We calculated the volume per atom and density for 7 crystals that contain tellurium with PBE in VASP, and the results are listed below. Unlike the other columns, the mean atomic mass is not calculated from the crystal structure but from the formula alone.

```
crystal                     volume per atom (Å³)  density (g/cm³)  mean atomic mass (u)
TeO (P6mm)                                  20.8              5.7                 71.80
YTe2F (P4/mmm)                              39.1              3.9                 90.78
InMoTe3 (cubic perovskite)                  31.1              6.3                118.71
LaTe (rock salt)                            34.1              6.5                133.25
SiBi2Te5 (P-3m1)                            32.0              7.0                135.51
BeHg3Te4 (I-42m)                            32.6              7.1                140.15
Pt2Te (P4/mmm)                              21.4             13.4                172.59
```

For this set of crystals, there is no clear link between the volume per atom and the density. Density is the mean atomic mass divided by the volume per atom. With the mass in u and the volume in Å³, multiplying by 1.6605 gives the density in g/cm³. The largest volume per atom belongs to YTe2F (39.1 Å³), and the smallest to TeO (20.8 Å³).

Volumes from PBE tend to be a little larger than measured ones, which makes the densities a little too low.